**Computed surface energy and work function of selected films with (10-10) faces**

The table lists the surface energy and work function of 11 films with (10-10) faces, calculated with r2SCAN in VASP.

```json
[
  {"crystal": "Co2PdSi6(10-10)", "crystal structure": "P-3m1", "film": "9.8 Å", "surface energy (J/m²)": 1.78, "work function (eV)": 5.037},
  {"crystal": "AlAgO2(10-10)", "crystal structure": "R-3m", "film": "5.0 Å", "surface energy (J/m²)": 1.75, "work function (eV)": 4.960},
  {"crystal": "Ta5NbN6(10-10)", "crystal structure": "P-62m", "film": "13.5 Å", "surface energy (J/m²)": 3.33, "work function (eV)": 4.641},
  {"crystal": "CuSn(10-10)", "crystal structure": "NiAs type", "film": "14.3 Å", "surface energy (J/m²)": 0.86, "work function (eV)": 4.436},
  {"crystal": "Zn2Ag(10-10)", "crystal structure": "P6_3/mmc", "film": "8.8 Å", "surface energy (J/m²)": 0.98, "work function (eV)": 4.271},
  {"crystal": "Nb6C5N(10-10)", "crystal structure": "P-31m", "film": "9.2 Å", "surface energy (J/m²)": 3.44, "work function (eV)": 4.144},
  {"crystal": "RhPb(10-10)", "crystal structure": "P6/mmm", "film": "18.0 Å", "surface energy (J/m²)": 0.96, "work function (eV)": 4.048},
  {"crystal": "ZrOs2(10-10)", "crystal structure": "P6_3/mmc", "film": "9.0 Å", "surface energy (J/m²)": 2.89, "work function (eV)": 3.984},
  {"crystal": "Sc2Al(10-10)", "crystal structure": "P6_3/mmc", "film": "8.4 Å", "surface energy (J/m²)": 1.52, "work function (eV)": 3.709},
  {"crystal": "ZrAlNi(10-10)", "crystal structure": "P-62m", "film": "5.9 Å", "surface energy (J/m²)": 2.29, "work function (eV)": 3.595},
  {"crystal": "BaMo3Se3(10-10)", "crystal structure": "P6_3/m", "film": "7.7 Å", "surface energy (J/m²)": 0.38, "work function (eV)": 2.518}
]
```

With 5.037 eV, Co2PdSi6(10-10) has the largest work function in the table, while BaMo3Se3(10-10) has the smallest, 2.518 eV. The values show no clear connection between work function and surface energy. Although RhPb(10-10) and ZrOs2(10-10) are close in work function, at 4.048 eV and 3.984 eV, their surface energy values of 0.96 J/m² and 2.89 J/m² are clearly different.